For 14 point defects in crystals that contain iron, the table gives the density of states near the Fermi level and maximum atomic spin moment. The values come from calculations with PBE, carried out in CP2K. The calculations start from structures relaxed with another method, PBEsol.

\begin{tabular}{lrrrr}
\hline
crystal & crystal structure & defect & DOS within 0.4 eV of the Fermi level (states/eV per atom) & max. spin moment of an atom (μB) \\
\hline
BaYFeCuO5 & P4mm & 20\% N & 0.264 & 2.8 \\
SrFeCO2 & P4/mmm & 16.7\% N & 0.356 & 2.4 \\
TiFe & CsCl type & 25\% Co & 0.552 & 0.8 \\
Fe3CoB4 & Amm2 & C interstitial, cell of 25 atoms & 0.574 & 1.0 \\
AlFe3H & Pm-3m & 25\% Cd & 0.580 & 2.3 \\
YAl8Fe4 & I4/mmm & Fe-on-Al antisite (14-fold site), cell of 26 atoms & 0.582 & 2.6 \\
GaFe6Bi & P-6m2 & Fe vacancy (site 2 of 2), cell of 23 atoms & 0.711 & 2.5 \\
Fe8Co3Ni & Pm-3m & Ge-doped, cell of 24 atoms & 0.801 & 2.8 \\
FeNi2Ge & P4/mmm & 25\% Bi & 0.818 & 2.4 \\
Fe2Co3Ni3 & P-4m2 & 16.7\% Li & 0.820 & 2.8 \\
Fe3CoNi2 & P3m1 & 16.7\% Pt & 0.849 & 2.8 \\
ZrFe2 & cubic Laves & 12.5\% Ta & 0.867 & 1.9 \\
TaFe2 & P6\_3/mmc & 12.5\% Zn & 0.955 & 1.6 \\
FeCo2Ni & P4/mmm & 25\% Al & 0.956 & 2.7 \\
\hline
\end{tabular}

Among these crystals, FeCo2Ni with 25% Al reaches the highest density of states near the Fermi level. The crystal with the lowest density of states near the Fermi level is BaYFeCuO5 with 20% N. In these data, the density of states near the Fermi level and the maximum atomic spin moment appear unrelated. For the 5 crystals that contain nickel, the mean density of states near the Fermi level is 0.849 states/eV per atom. It is 0.605 states/eV per atom for all other crystals. Similar densities of states near the Fermi level need not mean similar maximum atomic spin moments. For the C interstitial in Fe3CoB4 and AlFe3H with 25% Cd the density of states near the Fermi level is 0.574 states/eV per atom and 0.580 states/eV per atom, while the maximum atomic spin moment is 1.0 μB and 2.3 μB.